## Electron affinity, surface energy and minimum direct gap of films with (10-10) faces

Unnamed-code calculations with PBEsol supplied the electron affinity, surface energy and minimum direct gap of the 12 films with (10-10) faces tabulated below.

| crystal | crystal structure | film | electron affinity (eV) | surface energy (J/m²) | minimum direct gap (eV) |
|---|---|---|---|---|---|
| AlN(10-10) | wurtzite | 16.2 Å | 2.9 | 2.317 | 2.899 |
| InN(10-10) | wurtzite | 9.2 Å | 4.8 | 1.346 | 0.344 |
| AlAgO2(10-10) | P6_3/mmc | 10.0 Å | 4.1 | 1.005 | 2.005 |
| MgZn2Cd3O6(10-10) | P31m | 5.1 Å | 4.6 | 0.823 | 1.437 |
| AcN(10-10) | wurtzite | 3.7 Å | 1.8 | 0.745 | 0.625 |
| SrNiO3(10-10) | P6_3mc | 9.3 Å | 3.1 | 0.634 | 1.358 |
| MgCd5SeS5(10-10) | P31m | 18.6 Å | 4.5 | 0.396 | 1.604 |
| Sn3Te2Se(10-10) | P-3m1 | 7.6 Å | 4.4 | 0.370 | 0.555 |
| CdSe(10-10) | wurtzite | 18.6 Å | 4.8 | 0.305 | 0.922 |
| Cs5RbCl6(10-10) | P-3m1 | 12.6 Å | 2.1 | 0.282 | 3.368 |
| Zn2CdHg3Se3S3(10-10) | P31m | 18.5 Å | 4.9 | 0.264 | 0.678 |
| Zn6As3BrCl2(10-10) | P31m | 12.3 Å | 4.2 | 0.126 | 0.643 |

In this set the surface energy is highest for AlN(10-10) (2.317 J/m²) and lowest for Zn6As3BrCl2(10-10) (0.126 J/m²). Across these crystals, surface energies and electron affinities vary without evident connection. Averaged over the 3 crystals that contain nitrogen, the surface energy is 1.469 J/m², against 0.467 J/m² for the rest.